For 10 zirconium-doped crystals, the density of states near the Fermi level, change in volume per atom and distance to the site's neighbours were calculated with PBEsol, using GPAW 26.7.0, and are listed below.

```
crystal      crystal structure                      defect  DOS within 0.4 eV of the Fermi level (states/eV per atom)  change in volume (%)  mean distance to neighbours (Å)
CaMg2                 P6_3/mmc  Zr-doped, cell of 36 atoms                                                        0.7                 −2.29                             3.53
TiNbCo4                  F-43m  Zr-doped, cell of 24 atoms                                                        1.4                  0.94                             2.81
Ti3NbAl2C2                P3m1  Zr-doped, cell of 32 atoms                                                        0.4                  1.24                             2.25
Ti5Si3C               P6_3/mcm  Zr-doped, cell of 36 atoms                                                        0.6                  1.49                             2.66
Hf3Si2                  P4/mbm  Zr-doped, cell of 30 atoms                                                        0.7                  0.15                             2.76
MnB2                    P6/mmm  Zr-doped, cell of 24 atoms                                                        0.3                  5.07                             2.36
HfZn2              cubic Laves  Zr-doped, cell of 24 atoms                                                        0.9                  0.19                             3.04
NaGa4                   I4/mmm  Zr-doped, cell of 25 atoms                                                        0.3                  0.15                             3.40
TiTa2NbAl12               Pmmm  Zr-doped, cell of 32 atoms                                                        0.3                  1.21                             2.85
Ti2Al9W                 P4/mmm  Zr-doped, cell of 24 atoms                                                        0.6                  1.64                             2.85
```

- The change in volume per atom ranges from −2.29 % for Zr-doped CaMg2 to 5.07 % for Zr-doped MnB2.
- As a tendency, the crystals with the larger changes in volume per atom have the smaller distances to the site's neighbours.
- The tendency does not hold for Zr-doped TiTa2NbAl12 compared with Zr-doped Hf3Si2. Although the change in volume per atom of Zr-doped TiTa2NbAl12 is larger, at 1.21 % against 0.15 %, its distance to the site's neighbours of 2.85 Å is larger than the 2.76 Å of Zr-doped Hf3Si2.